### Calculated distance to the site's neighbours, change in volume per atom and maximum atomic spin moment of gallium-doped crystals

Each row is one of 11 gallium-doped crystals. The columns give the distance to the site's neighbours, change in volume per atom and maximum atomic spin moment. These were calculated in the unnamed plane-wave code with PBEsol.

```
crystal   crystal structure                      defect  mean distance to neighbours (Å)  change in volume (%)  max. spin moment of an atom (μB)
MnF2               P4_2/mnm  Ga-doped, cell of 24 atoms                             2.15                 0.824                               4.1
MnB2                 P6/mmm  Ga-doped, cell of 24 atoms                             1.96                 5.980                               2.1
Y2Si2O7              P2_1/m  Ga-doped, cell of 44 atoms                             1.83                 0.954                               0.1
MnCo2Sn             Heusler  Ga-doped, cell of 32 atoms                             2.47                -1.586                               3.2
Sc2Ge2O7               C2/m  Ga-doped, cell of 33 atoms                             1.83                 0.491                               0.2
Fe2Si                I4/mmm  Ga-doped, cell of 27 atoms                             2.41                 0.836                               1.2
CaGe2O5                Pbam  Ga-doped, cell of 32 atoms                             1.92                 0.880                               0.2
Ca2Sn3O8               C2/m  Ga-doped, cell of 26 atoms                             2.01                -1.907                               0.1
FeCo3                 P-6m2  Ga-doped, cell of 36 atoms                             2.49                 0.579                               2.2
Ta2NiO6            P4_2/mnm  Ga-doped, cell of 36 atoms                             2.01                 0.062                               1.4
CuBC4N4               P-43m  Ga-doped, cell of 40 atoms                             1.87                -0.378                               0.1
```

The distance to the site's neighbours and the maximum atomic spin moment tend to rise together. A larger distance to the site's neighbours mostly goes with a larger maximum atomic spin moment. Ga-doped Ca2Sn3O8 is an exception. Its distance to the site's neighbours is larger than that of Ga-doped Sc2Ge2O7 (2.01 Å against 1.83 Å). But its maximum atomic spin moment is smaller: 0.1 μB against 0.2 μB. A further exception is Ga-doped Fe2Si compared with Ga-doped MnB2. The distance to the site's neighbours of Ga-doped Fe2Si is larger, 2.41 Å compared with 1.96 Å. Yet its maximum atomic spin moment, 1.2 μB, is smaller than the 2.1 μB of Ga-doped MnB2.